Calculated density of states near the Fermi level and work function across films with (100) faces that contain gallium

This table covers 12 films with (100) faces that contain gallium. Its columns show the density of states near the Fermi level and work function. Each value is the result of a calculation with r2SCAN, done in VASP. A separate method, PBEsol, was used earlier to relax the crystal structures.

| crystal | crystal structure | film | DOS within 0.2 eV of the Fermi level (states/eV per atom) | work function (eV) |
|---|---|---|---|---|
| GaIn4Te5(100) | C2/m | 12.4 Å | 0.332 | 4.38 |
| Ti3Al2Ga(100) | – | 8 Å, Al at the surface | 1.077 | 4.02 |
| Zr3Ga2(100) | P4/mbm | 10.9 Å | 1.176 | 3.74 |
| Mn2Ga5(100) | P4/mbm | 13.0 Å | 0.411 | 4.22 |
| TiGa3(100) | I4/mmm | 3.7 Å | 0.778 | 4.16 |
| MnGaNi2(100) | I4/mmm | 3.7 Å | 0.562 | 4.26 |
| Ti3AlGaSn(100) | – | 8 Å, Sn at the surface | 0.816 | 4.15 |
| ZrGa3(100) | – | 10 Å, Ga at the surface | 0.544 | 4.27 |
| Ga2BSb2As(100) | Imm2 | 5.9 Å | 0.128 | 4.73 |
| Zr5Ga9Cd6(100) | – | 10 Å, Cd at the surface | 0.583 | 4.16 |
| MgMn2GaGe2(100) | – | 8 Å, Ga at the surface | 0.555 | 4.70 |
| GaMoAs(100) | I4mm | 6.6 Å | 0.701 | 4.50 |

The work function ranges from 3.74 eV for Zr3Ga2(100) up to 4.73 eV for Ga2BSb2As(100). Crystals with a larger work function mostly have a lower density of states near the Fermi level. The rule is not strict, though. The tendency does not hold for GaMoAs(100) and Mn2Ga5(100). With 4.50 eV against 4.22 eV, GaMoAs(100) has the larger work function, but with 0.701 states/eV per atom against 0.411 states/eV per atom, its density of states near the Fermi level is higher. MgMn2GaGe2(100) and GaIn4Te5(100) also go against the trend. MgMn2GaGe2(100) has the larger work function, 4.70 eV against 4.38 eV. Yet its density of states near the Fermi level is higher, at 0.555 states/eV per atom against 0.332 states/eV per atom.